Calculated with PBE in GPAW 26.7.0, the band gap and maximum zone-centre phonon frequency without LO shift of 8 crystals that contain sodium are listed here.

```
crystal	structure	band gap (eV)	max. phonon at Γ, no LO shift (cm⁻¹)
CsNaTa2O6	P4/mmm	2.050	813.6
CsNaTe	P4/nmm	1.238	178.4
NaAlAsI	Fmmm	1.131	378.4
NaAuBr3	C2/m	0.358	223.5
NaAuTe	P4/nmm	0.000	144.1
NaSb	P4/mmm	0.000	167.9
NaHg2	P6/mmm	0.000	109.3
RbNaAu2	Heusler	0.000	102.1
```

Where the maximum zone-centre phonon frequency without LO shift is higher, the band gap is mostly larger too. An exception is NaAlAsI. Its maximum zone-centre phonon frequency without LO shift, 378.4 cm⁻¹, is higher than that of CsNaTe, 178.4 cm⁻¹, but its band gap, 1.131 eV, is smaller than the 1.238 eV of CsNaTe. Averaged over the 3 crystals that contain gold, the band gap is 0.119 eV, against 0.884 eV for the rest.